Here we collect 7 single layers and their maximum atomic spin moment and band gap. Every value was calculated with LDA, using CP2K 2026.2. All geometries were relaxed with PBE beforehand.

```
crystal         max. spin moment of an atom (μB)  band gap (eV)
CrSiS3                                     3.257          0.853
CrSiTeS2                                   3.357          0.919
Cr2Si2TeS5                                 3.310          0.913
Cr2Si2Te5S                                 3.499          0.584
Cr2SiGeSe6                                 3.378          0.895
MnFeP2Se6                                  4.464          0.307
Cr4Si2GeSnSe12                             3.392          0.784
```

On the whole, the maximum atomic spin moment and the band gap move in opposite directions: a larger maximum atomic spin moment tends to come with a smaller band gap. The trend breaks for CrSiTeS2 and CrSiS3. CrSiTeS2 has a maximum atomic spin moment of 3.357 μB and CrSiS3 one of 3.257 μB, yet the band gap is 0.919 eV for CrSiTeS2 and 0.853 eV for CrSiS3, so larger for CrSiTeS2.